**A table of density of states near the Fermi level and work function for films that contain vanadium**

This table collects calculated density of states near the Fermi level and work function for 11 films that contain vanadium, obtained with PBE in CP2K 2026.2. All structures used here had first been relaxed with PBEsol.

| crystal | crystal structure | film | DOS within 0.2 eV of the Fermi level (states/eV per atom) | work function (eV) |
|---|---|---|---|---|
| VO2(001) | rutile | 5.6 Å | 0.45 | 4.94 |
| Ta2V(110) | I4/mmm | 11.2 Å | 1.38 | 4.88 |
| VNi2(110) | Immm | 10.2 Å | 0.91 | 4.87 |
| TaVRu2(110) | P4/mmm | 4.1 Å | 1.25 | 4.58 |
| VMoGe4(100) | P2_1/m | 12.6 Å | 0.72 | 4.58 |
| VZn2Au(110) | P4/mmm | 7.7 Å | 0.53 | 4.48 |
| Hf2VRh(110) | P4/mmm | 6.8 Å | 1.55 | 4.44 |
| Nb4V2C3N3(100) | C2/m | 13.7 Å | 0.51 | 3.95 |
| Nb3V2N5(010) | Amm2 | 7.1 Å | 0.56 | 3.93 |
| TaVH(010) | Cm | 6.4 Å | 0.95 | 3.72 |
| YVRu2(110) | P4/mmm | 4.4 Å | 0.79 | 3.67 |

The largest work function belongs to VO2(001), at 4.94 eV, while YVRu2(110) has the smallest, at 3.67 eV. For these crystals, knowing the work function says little about the density of states near the Fermi level.